Crystals that contain silicon compared by transverse speed of sound, Fermi velocity and volume per atom

For 10 crystals that contain silicon, the transverse speed of sound, Fermi velocity and volume per atom were calculated with PBEsol, using VASP 6.6.1. The results are collected in the table that follows.

| crystal | transverse speed of sound (km/s) | mean Fermi velocity (×10⁵ m/s) | volume per atom (Å³) |
|---|---|---|---|
| TiSiCN (P4/mmm) | 5.68 | 6.81 | 9.21 |
| FeCo2Si (Heusler) | 3.28 | 2.53 | 10.65 |
| CoRuSi (half-Heusler) | 2.34 | 2.34 | 13.38 |
| TiSi (Cmcm) | 4.72 | 3.36 | 14.51 |
| WSi (WC type) | 3.13 | 4.86 | 14.68 |
| W2SiGe (P-6m2) | 3.01 | 4.68 | 15.15 |
| TaSi (Cmmm) | 2.87 | 8.35 | 15.39 |
| HfWSi (P3m1) | 1.72 | 3.52 | 17.38 |
| NbPtSi (half-Heusler) | 1.78 | 2.32 | 17.51 |
| In2Si (antifluorite) | 0.87 | 9.19 | 24.57 |

The table points to an inverse tendency: the transverse speed of sound mostly declines as the volume per atom grows. One departure from the rule concerns WSi and CoRuSi. Although WSi has the larger volume per atom (14.68 Å³, compared with 13.38 Å³), its transverse speed of sound of 3.13 km/s is higher than the 2.34 km/s of CoRuSi.